### Volume per atom and density in a set of crystals of space group P2_1

The table gives calculated volume per atom and density for 14 crystals of space group P2_1. The calculations were done in VASP at the PBE level.

```
crystal    volume per atom (Å³)  density (g/cm³)
Mg2ZnS3                    22.1              2.6
Bi2Te2O                    29.6              7.7
MgMnSi2N4                  10.9              3.6
CdSe                       34.4              4.6
Na3SF                      17.9              2.2
Ga2BAs3                    19.9              5.2
BeCd2S3                    21.4              4.3
Mg3B                       16.5              2.1
Na                         36.6              1.0
LiCl                       21.8              1.6
BiTe                       33.9              8.3
Mg3CdSe4                   27.6              3.8
Li                         20.1              0.6
ZrTaO4                     11.5              8.1
```

The volume per atom and the density do not seem to be connected in any clear way here. To get the density, we divide the mean atomic mass (in u) by the volume per atom (in Å³) and multiply by 1.6605 to convert to g/cm³. Of all the crystals in the table, Na has the largest volume per atom (36.6 Å³) and MgMnSi2N4 the smallest (10.9 Å³).

Compared with measurements, PBE usually gives slightly larger volumes and therefore slightly lower densities.